**Calculated density, volume per atom and formation energy of crystals of three elements**

For 8 crystals of three elements, we calculated the density, volume per atom and formation energy with r2SCAN, using VASP, and the results are collected in the table below. The mean atomic mass is included for reference and is obtained from the formula alone, not from the calculations.

| crystal | structure | mean atomic mass (u) | density (g/cm³) | volume per atom (Å³) | formation energy (eV/atom) |
|---|---|---|---|---|---|
| B4AsP3 | P-43m | 26.39 | 3.614 | 12.12 | -0.3851 |
| TiVSi2 | Cmmm | 38.74 | 4.735 | 13.59 | -0.4056 |
| SrCaN | P2/m | 47.24 | 2.907 | 26.98 | -0.8018 |
| Cd2SnS3 | P2_1/m | 73.28 | 5.615 | 21.67 | -0.6079 |
| TaW3Si8 | Cmmm | 79.76 | 9.681 | 13.68 | -0.3188 |
| Cs3P2Br9 | P-3m1 | 84.27 | 4.077 | 34.32 | -1.2457 |
| LuRu2Sn | Heusler | 123.95 | 11.949 | 17.23 | -0.4313 |
| LiLu2Pt | Heusler | 137.99 | 11.398 | 20.10 | -0.7792 |

As a rule, though not without exceptions, a larger volume per atom goes along with a lower formation energy in this set. Compare Cd2SnS3 with LiLu2Pt. The volume per atom is larger for Cd2SnS3 (21.67 Å³ against 20.10 Å³), but the formation energy of Cd2SnS3 is higher (-0.6079 eV/atom against -0.7792 eV/atom). Among these crystals, Cs3P2Br9 has the largest volume per atom at 34.32 Å³, while B4AsP3 has the smallest at 12.12 Å³.